The following table contains calculated values: the maximum shift of a host atom and outward shift of the neighbours of 11 bismuth vacancies in crystals that contain bismuth, obtained with PBEsol in GPAW 26.7.0.

\begin{tabular}{lrrrr}
\hline
crystal & crystal structure & defect & max. shift of a host atom (Å) & mean outward shift of neighbours (Å) \\
\hline
BiSbTe2Se & – & Bi vacancy, sheet, cell of 19 atoms & 2.2 & 0.205 \\
ScBiTe2Se & – & Bi vacancy, sheet, cell of 19 atoms & 0.7 & 0.010 \\
Na3Bi & P6\_3/mmc & Bi vacancy, cell of 23 atoms & 0.5 & 0.065 \\
Li3Bi & P6\_3/mmc & Bi vacancy, cell of 23 atoms & 0.5 & 0.054 \\
PtBi2 & I4/mmm & Bi vacancy, cell of 26 atoms & 0.5 & 0.196 \\
Na6TlBi & R-3m & Bi vacancy, cell of 31 atoms & 0.3 & 0.035 \\
AgBiSe2 & R-3m & Bi vacancy, cell of 27 atoms & 0.3 & 0.212 \\
MgCuBi & half-Heusler & Bi vacancy, cell of 23 atoms & 0.2 & 0.088 \\
Y2NiPdBi2 & R3m & Bi vacancy (4-fold site), cell of 23 atoms & 0.2 & 0.074 \\
Bi2SeO2 & I4/mmm & Bi vacancy, cell of 24 atoms & 0.2 & 0.152 \\
KBi2 & cubic Laves & Bi vacancy, cell of 23 atoms & 0.0 & 0.009 \\
\hline
\end{tabular}

Knowing the outward shift of the neighbours of a crystal in this table does not allow a reliable estimate of its maximum shift of a host atom.